# Formation energy and mean nearest-neighbour distance calculated for crystals of space group Cm

The following table gives formation energy and mean nearest-neighbour distance for 17 crystals of space group Cm. The values were obtained with r2SCAN+D3(BJ), as implemented in VASP.

| crystal | formation energy (eV/atom) | mean nearest-neighbour distance (Å) |
|---|---|---|
| BiSbTe2Se | -0.24 | 2.97 |
| BiSb3Te3Se3 | -0.23 | 2.88 |
| Sb4Te2Se3S | -0.24 | 2.84 |
| Sb4TeSe5 | -0.26 | 2.83 |
| Sn2Te3S | -0.21 | 2.79 |
| ZrHfTiTe2Se4 | -1.29 | 2.65 |
| Sn2SeS3 | -0.54 | 2.59 |
| ZrSnS4 | -1.16 | 2.55 |
| GaInSe2 | -0.66 | 2.49 |
| W2Se3S | -0.70 | 2.47 |
| HfPtSnS6 | -0.96 | 2.46 |
| W4Se5S3 | -0.75 | 2.46 |
| WMo3Se4S4 | -0.88 | 2.44 |
| TaMo3TeS7 | -1.00 | 2.44 |
| AlGa4InSe3S3 | -0.77 | 2.39 |
| VWMoS6 | -1.03 | 2.37 |
| InB7N8 | -0.98 | 1.49 |

Of the crystals listed, Sn2Te3S has the highest formation energy (-0.21 eV/atom) and ZrHfTiTe2Se4 the lowest (-1.29 eV/atom). The mean nearest-neighbour distance and the formation energy tend to rise together: a larger mean nearest-neighbour distance usually comes with a higher formation energy. ZrHfTiTe2Se4 does not follow this tendency: its mean nearest-neighbour distance is larger than that of AlGa4InSe3S3 (2.65 Å compared with 2.39 Å), yet its formation energy is lower (-1.29 eV/atom compared with -0.77 eV/atom). The same holds for ZrSnS4 relative to WMo3Se4S4: the mean nearest-neighbour distance is larger for ZrSnS4 (2.55 Å vs. 2.44 Å), whereas the formation energy is lower (-1.16 eV/atom vs. -0.88 eV/atom). A mean formation energy of -0.24 eV/atom is found for the 4 crystals that contain antimony, against -0.84 eV/atom for the remaining ones. For Sn2SeS3 and ZrSnS4, the mean nearest-neighbour distance is 2.59 Å and 2.55 Å, nearly the same, whereas the formation energy is -0.54 eV/atom and -1.16 eV/atom.